**Calculated mean nearest-neighbour distance, effective electron mass, maximum zone-centre phonon frequency without LO shift and band gap of crystals that contain chlorine**

The table lists the mean nearest-neighbour distance, effective electron mass, maximum zone-centre phonon frequency without LO shift and band gap of 7 crystals that contain chlorine, calculated with rev-vdW-DF2 in VASP 6.6.1.

```
crystal,structure,mean nearest-neighbour distance (Å),electron mass (mₑ),"max. phonon at Γ, no LO shift (cm⁻¹)",band gap (eV)
LiCl,I4/mmm,2.467,0.54,274,5.49
MgCl2,R-3m,2.506,0.37,343,5.41
MgCl2,CdI2 type,2.506,0.37,344,5.39
Zn3CdCl8,R-3m,2.496,0.35,258,3.75
ScInAsCl,R3m,2.634,1.17,362,1.30
BiTeCl,P6_3mc,3.004,0.19,190,1.14
In2BrCl,Amm2,2.944,0.24,113,1.11
```

The mean nearest-neighbour distance mostly runs against the band gap: crystals with a larger band gap generally show a smaller mean nearest-neighbour distance. An exception can be seen in MgCl2 (R-3m) and Zn3CdCl8. With a band gap of 5.41 eV against 3.75 eV, MgCl2 (R-3m) has the larger band gap, and still its mean nearest-neighbour distance is larger: 2.506 Å against 2.496 Å for Zn3CdCl8. The largest band gap belongs to LiCl, at 5.49 eV. The smallest band gap belongs to In2BrCl, at 1.11 eV.